Crystals of three elements: Debye temperature and Young's modulus

Each row gives one of 9 crystals of three elements, with the Debye temperature and Young's modulus calculated with PBEsol in GPAW.

| crystal | elastic Debye temperature (K) | Young's modulus (GPa) |
|---|---|---|
| ZnCdTe2 (I-42d) | 191.06 | 49.8 |
| Zn5HgTe6 (Cm) | 205.54 | 58.2 |
| Ta2VN3 (P-62m) | 599.84 | 474.5 |
| TaW2B6 (R-3m) | 556.60 | 397.8 |
| ZnIn2S4 (P-42m) | 267.70 | 58.5 |
| HfTiBr6 (Fm-3m) | 226.57 | 53.1 |
| Ti3GaC2 (P6_3/mmc) | 715.37 | 322.6 |
| LuNiBi (half-Heusler) | 267.30 | 145.3 |
| TiAl5Rh (P4/mmm) | 527.03 | 172.5 |

Where the Debye temperature is higher, the Young's modulus is usually higher as well. ZnIn2S4 has a higher Debye temperature than LuNiBi (267.70 K against 267.30 K). Its Young's modulus, at 58.5 GPa, is nevertheless lower than the 145.3 GPa of LuNiBi. The 3 crystals that contain zinc have a mean Debye temperature of 221.43 K. The others average 482.12 K.